Maximum atomic spin moment and density of states near the Fermi level of point defects in crystals that contain chromium

The table below lists the maximum atomic spin moment and density of states near the Fermi level of 8 point defects in crystals that contain chromium, and every value in it was calculated with PBEsol in VASP.

| crystal | crystal structure | defect | max. spin moment of an atom (μB) | DOS within 0.4 eV of the Fermi level (states/eV per atom) |
|---|---|---|---|---|
| ThCr4Al8 | I4/mmm | Al vacancy (12-fold site), cell of 25 atoms | 1.14 | 0.83 |
| CrWSi4 | C2/m | Mn-doped, cell of 36 atoms | 0.30 | 0.20 |
| CrW2MoN4 | P-3m1 | Ni-doped, cell of 32 atoms | 1.13 | 0.48 |
| CrIr3 | Cu3Au type | Ru-doped, cell of 32 atoms | 1.60 | 0.78 |
| Cr2Se3 | R-3 | 12.5% Co | 2.92 | 0.48 |
| NbCrO4 | I-4m2 | 25% N | 1.96 | 0.43 |
| Cr3NiSb4 | P-3m1 | 25% As | 2.62 | 0.71 |
| Hf2CrCN2 | P3m1 | 25% Pb | 2.27 | 0.29 |

It is worth checking whether the density of states near the Fermi level and the maximum atomic spin moment are related, but in this table there is no clear connection between them. Reading down the column, we find that the density of states near the Fermi level is highest for the Al vacancy in ThCr4Al8, at 0.83 states/eV per atom, and lowest for Mn-doped CrWSi4, at 0.20 states/eV per atom.